This entry records calculated change in volume per atom and distance to the site's neighbours for 8 arsenic-doped crystals. All values were obtained with r2SCAN as implemented in the unnamed code.

```
crystal   crystal structure                      defect  change in volume (%)  mean distance to neighbours (Å)
InN                wurtzite  As-doped, cell of 48 atoms                 -0.48                            1.862
Co3NiSi8               Pmmm  As-doped, cell of 24 atoms                  0.98                            2.313
NiSi                   Pnma  As-doped, cell of 32 atoms                  1.07                            2.460
InCuSe2               I-42d  As-doped, cell of 32 atoms                 -0.21                            2.461
MnS                    R-3m  As-doped, cell of 28 atoms                  0.27                            2.594
BaSi2                P4_332  As-doped, cell of 24 atoms                  1.12                            2.601
InP                wurtzite  As-doped, cell of 36 atoms                  0.56                            2.620
Sc2S3                  Fddd  As-doped, cell of 40 atoms                  0.51                            2.705
```

- The change in volume per atom and the distance to the site's neighbours do not appear to be related in any clear way here.
- For the 3 entries that contain silicon, the change in volume per atom averages 1.06 %. The remaining entries average 0.13 %.
- The change in volume per atom ranges from -0.48 % for As-doped InN to 1.12 % for As-doped BaSi2.